Elemental crystals: density and volume per atom

The values of density and volume per atom in this table are calculated, not measured. They come from r2SCAN runs in the unnamed code for 15 elemental crystals.

| crystal | density (g/cm³) | volume per atom (Å³) |
|---|---|---|
| Rb (I4_1/amd) | 1.5 | 92.7 |
| K (P6_3/mmc) | 0.8 | 76.4 |
| Te (diamond) | 4.6 | 45.7 |
| Na (Pm-3n) | 1.0 | 37.7 |
| I (fcc) | 6.0 | 35.4 |
| Zr (Cmce) | 6.0 | 25.1 |
| Hf (Pm-3m) | 12.2 | 24.4 |
| Hf (bcc) | 13.3 | 22.2 |
| Ga (Pm-3m) | 6.1 | 19.1 |
| Au (fcc) | 18.6 | 17.5 |
| Mo (Pm-3m) | 9.2 | 17.3 |
| W (R-3m) | 18.7 | 16.3 |
| Be (diamond) | 1.0 | 15.0 |
| Be (P3_121) | 1.9 | 7.8 |
| H (fcc) | 0.6 | 2.9 |

In this set, the volume per atom does not follow the density in any clear way. Density is mean atomic mass over volume per atom. In units of u and Å³, the factor 1.6605 converts the ratio to g/cm³. Of all entries, Rb shows the largest volume per atom (92.7 Å³). The smallest volume per atom belongs to H (2.9 Å³).